This table covers 13 nitrogen interstitials. Its columns hold the defect formation energy and maximum shift of a host atom, which we obtain from PET-MAD-S 1.6 calculations in UPET.

| crystal | crystal structure | defect | defect formation energy (eV) | max. shift of a host atom (Å) |
|---|---|---|---|---|
| ZrTiN2 | R-3m | N interstitial, cell of 29 atoms | 3.8 | 0.680 |
| Ga5Pd | I4/mcm | N interstitial, cell of 25 atoms | 0.5 | 0.485 |
| PtIrSiGe | Pmc2_1 | N interstitial, cell of 33 atoms | 2.3 | 0.450 |
| TaNbC2 | P-3m1 | N interstitial, cell of 33 atoms | 2.2 | 0.464 |
| WMo7N8 | Pmm2 | N interstitial, cell of 33 atoms | 2.1 | 0.827 |
| Mg2AlB6 | P6/mmm | N interstitial, cell of 37 atoms | 1.5 | 0.239 |
| TaC | I4/mmm | N interstitial, −1.6% biaxial strain in the (001) plane, cell of 33 atoms | 4.3 | 0.334 |
| Ti2Ag | I4/mmm | N interstitial, +2% biaxial strain in the (001) plane, cell of 28 atoms | -2.7 | 0.280 |
| Ga2PN | P3m1 | N interstitial, cell of 37 atoms | 2.2 | 0.678 |
| TaW2N3 | P-6m2 | N interstitial, cell of 25 atoms | 2.9 | 0.318 |
| Pt2Sn3 | P6_3/mmc | N interstitial, cell of 31 atoms | 2.4 | 0.328 |
| YIr2Si2 | I4/mmm | N interstitial, cell of 26 atoms | -0.2 | 0.438 |
| Ti3TaSi4 | Pmmm | N interstitial, cell of 33 atoms | 0.3 | 0.363 |

We find the highest defect formation energy for the N interstitial in TaC, at 4.3 eV, and the lowest defect formation energy for the N interstitial in Ti2Ag, at -2.7 eV. In this table, the defect formation energy and the maximum shift of a host atom show no clear relation.